The table lists the effective hole mass, elastic constant C44, shear modulus and elastic constant C11 of 7 crystals that contain silicon, calculated with rev-vdW-DF2 in VASP 6.6.1.

<table>
<tr><th>crystal</th><th>hole mass (mₑ)</th><th>C44 (GPa)</th><th>shear modulus (GPa)</th><th>C11 (GPa)</th></tr>
<tr><td>SiS2 (P4_2/nmc)</td><td>0.9</td><td>13</td><td>21.10</td><td>176</td></tr>
<tr><td>SiSnC2 (P-6m2)</td><td>0.6</td><td>6</td><td>35.02</td><td>356</td></tr>
<tr><td>AlSiPS (P3m1)</td><td>0.5</td><td>9</td><td>23.04</td><td>138</td></tr>
<tr><td>HfPtSi (half-Heusler)</td><td>0.4</td><td>81</td><td>66.14</td><td>233</td></tr>
<tr><td>AlSiSe (R-3m)</td><td>0.3</td><td>12</td><td>22.90</td><td>111</td></tr>
<tr><td>AlSiTe (R-3m)</td><td>0.3</td><td>13</td><td>21.96</td><td>95</td></tr>
<tr><td>ScSiTe3 (P-31m)</td><td>0.3</td><td>11</td><td>17.43</td><td>75</td></tr>
</table>

In general, a larger effective hole mass goes with a higher elastic constant C11 in this table. The tendency does not hold for SiS2 and SiSnC2. Although SiS2 has a larger effective hole mass (0.9 mₑ against 0.6 mₑ), its elastic constant C11 is lower (176 GPa against 356 GPa).